We list below the elastic constant C12, volume per atom and density of 20 crystals that contain silicon. None of these numbers is measured: all come from PET-OMat-S+D3(BJ) calculations run in UPET 0.3.1.

```
crystal,structure,C12 (GPa),volume per atom (Å³),density (g/cm³)
Si3C3N8,R3,157.82,8.890,3.100
Ti3Si3N8,R-3m,156.73,9.593,4.203
Si3Ge3N8,R3,139.96,10.483,4.686
ZrPtSi,half-Heusler,122.18,18.606,9.353
SiO2,CdI2 type,119.90,9.320,3.568
MgSiN2,P3m1,105.95,10.796,3.092
TiSi8SnC10,R3m,101.84,11.069,3.836
ZrSiC2,P3m1,97.40,13.179,4.515
HfSiC2,R3m,93.62,13.049,7.336
SiSnC2,P3m1,89.46,13.101,5.413
SiSnC2,P6_3mc,87.99,13.080,5.421
Si3PbC4,P3m1,82.10,12.045,5.851
Y2Ni2SiTe,R3m,60.70,19.304,6.464
HfSiC2,P-4m2,59.06,12.957,7.388
Ga2CdSiAs4,I-42m,50.03,23.428,5.136
SiSe2,CdI2 type,38.02,21.447,4.801
SiGeP2,P3m1,33.58,22.812,2.960
Si3Ge6Sn5,R3m,28.54,26.528,4.979
Si6GeSn5,P3m1,26.37,26.217,4.406
SiPbAs2,R3m,15.33,28.524,5.605
```

The elastic constant C12 is highest for Si3C3N8, at 157.82 GPa, and lowest for SiPbAs2, at 15.33 GPa. On the whole, the elastic constant C12 is lower where the volume per atom is larger, although this is a tendency and not a strict rule.

ZrPtSi and Si3PbC4 go against the tendency. Although the volume per atom of ZrPtSi is larger (18.606 Å³ versus 12.045 Å³), its elastic constant C12 is higher than that of Si3PbC4 (122.18 GPa versus 82.10 GPa). If we take the 4 crystals that contain nitrogen, their elastic constant C12 averages 140.12 GPa. For the rest of the table the average is 69.13 GPa.